Using the unnamed code with PBEsol, the formation energy and volume per atom were calculated for 10 crystals that contain iron. The table below shows what came out. The mean atomic mass is not a result of the calculations. It follows directly from the chemical formula.

```
crystal             mean atomic mass (u)  formation energy (eV/atom)  volume per atom (Å³)
ScFeO3 (R32)                          30                     -2.3289                10.850
BaSr2Fe3O9 (P-3m1)                    42                     -2.0728                11.145
MnFe3Co4B4 (Amm2)                     42                     -0.3554                 8.487
MnFeP2 (Cm)                           43                     -0.7518                10.966
Fe2SiGe (P-6m2)                       53                     -0.3155                13.126
Fe7Co (Cmmm)                          56                     -0.0028                10.942
Fe7Co (Immm)                          56                     -0.0044                10.933
TaFePb2O6 (I4/m)                      75                     -1.7888                12.628
Fe2Ni2Ir (R-3m)                       84                      0.0527                11.643
FeTe2 (Pnnm)                         104                     -0.2570                20.368
```

The crystal with the highest formation energy is Fe2Ni2Ir (0.0527 eV/atom), and the one with the lowest formation energy is ScFeO3 (-2.3289 eV/atom). As a rule, crystals with a higher mean atomic mass also have a higher formation energy, though the rule does not hold in every case. TaFePb2O6 does not follow this pattern. Its mean atomic mass of 75 u is higher than the 53 u of Fe2SiGe, yet its formation energy, -1.7888 eV/atom, is lower than that of Fe2SiGe (-0.3155 eV/atom). A second exception appears when we compare FeTe2 with Fe7Co (Cmmm). The mean atomic mass of FeTe2 is 104 u, against 56 u for Fe7Co (Cmmm), yet its formation energy of -0.2570 eV/atom is lower than the -0.0028 eV/atom of Fe7Co (Cmmm). On average, the formation energy is -2.0635 eV/atom for the 3 crystals that contain oxygen and -0.2335 eV/atom for all the others.